# Density and volume per atom of crystals that contain molybdenum

For 8 crystals that contain molybdenum, the density and volume per atom were calculated with PBE using VASP, and the results are collected in the table below.

\begin{tabular}{lrr}
\hline
crystal & density (g/cm³) & volume per atom (Å³) \\
\hline
HfMoS5 (I4mm) & 2.948 & 34.978 \\
Hf4Mo3C3N4 (I4mm) & 11.395 & 11.386 \\
Nb5MoC3N3 (P3m1) & 8.137 & 10.859 \\
W3Mo2 (Fmmm) & 15.405 & 16.027 \\
Ta2WMoSi8 (Cmm2) & 8.446 & 14.194 \\
AlMoN (P4/nmm) & 6.102 & 12.422 \\
Re3MoO12 (Im-3m) & 6.409 & 13.709 \\
TiMo5 (P4/mmm) & 9.232 & 15.816 \\
\hline
\end{tabular}

No clear relationship between the density and the volume per atom emerges from this table. Mean atomic mass (in u) divided by volume per atom (in Å³) gives the density, and multiplying by 1.6605 puts it in g/cm³. The 3 crystals that contain nitrogen have a mean volume per atom of 11.556 Å³, against 18.945 Å³ for the rest. Of the crystals listed, HfMoS5 has the largest volume per atom, at 34.978 Å³, and Nb5MoC3N3 the smallest volume per atom, at 10.859 Å³.